Table of net spin moments per atom for crystals that contain iron

The net spin moments per atom given here for 14 crystals that contain iron came from PBE calculations run in FLEUR. The crystal structures had been relaxed with PBEsol before these calculations. Unlike the other columns, the mean atomic mass came directly from the formula of each crystal.

```
crystal             net moment per atom (μB)  mean atomic mass (u)
FeNi (Pmm2)                              1.6                    57
FeCo2Ge (Heusler)                        1.4                    62
MnFe2Co4Ni5 (Pmmm)                       1.4                    58
CrFeTe2 (Pmma)                           1.3                    91
Fe2CoNi2Pd3 (Amm2)                       1.3                    76
Fe2CoNi2Pt3 (Fmm2)                       1.2                   109
Fe3Ni8Pt (Pmmm)                          1.2                    69
Fe2Ni9Pt (Cmmm)                          1.0                    70
FeNi6Pt (Fm-3m)                          0.9                    75
MnFeB2 (Pmc2_1)                          0.8                    33
FeCu3 (Cu3Au type)                       0.6                    62
AlInFe6C2 (Fm-3m)                        0.6                    50
BaZrFe2O6 (P4/mmm)                       0.5                    44
FeW (Cmmm)                               0.0                   120
```

Of all entries, FeNi had the largest net spin moment per atom, at 1.6 μB, and FeW the smallest, at 0.0 μB. The net spin moment per atom and the mean atomic mass showed no clear relation in this table. The 7 crystals that contain nickel averaged 1.2 μB in net spin moment per atom, while all other crystals averaged 0.7 μB.